### Calculated density and volume per atom for crystals of space group R3m

Calculations with PET-MAD-S 1.6+D3(BJ) in UPET give the density and volume per atom shown here. The set holds 11 crystals of space group R3m. The formula fixes the mean atomic mass. It is not an output of the calculations.

```
crystal,density (g/cm³),volume per atom (Å³),mean atomic mass (u)
Bi4Te5Se,7.614,33.9,155.29
Bi2Sb2Te5Se,6.980,32.8,137.85
BiSb3Te6,6.665,33.4,133.99
AlBiTeSe2,6.462,26.8,104.30
GePbAsP,5.438,29.4,96.43
GaInSbAs,5.617,28.2,95.31
GaInAs2,5.497,25.3,83.60
Al2Ga2InAs5,4.808,23.6,68.28
Mg3PbS4,3.405,24.9,51.04
Al3GaAs3P,3.845,21.9,50.80
TiSiC2,3.596,11.5,24.99
```

Mean atomic mass and density tend to move together. Where the mean atomic mass is higher, the density is mostly higher. Take GePbAsP and GaInSbAs. GePbAsP has the higher mean atomic mass, 96.43 u against 95.31 u. But its density is lower, 5.438 g/cm³ against 5.617 g/cm³. More room per atom explains the result. GePbAsP has a volume per atom of 29.4 Å³, while GaInSbAs has 28.2 Å³. So GePbAsP is less dense, although its atoms are heavier. Density is mass over volume per atom. At the top of the range is Bi4Te5Se, with the highest density: 7.614 g/cm³. At the bottom is Mg3PbS4, with 3.405 g/cm³.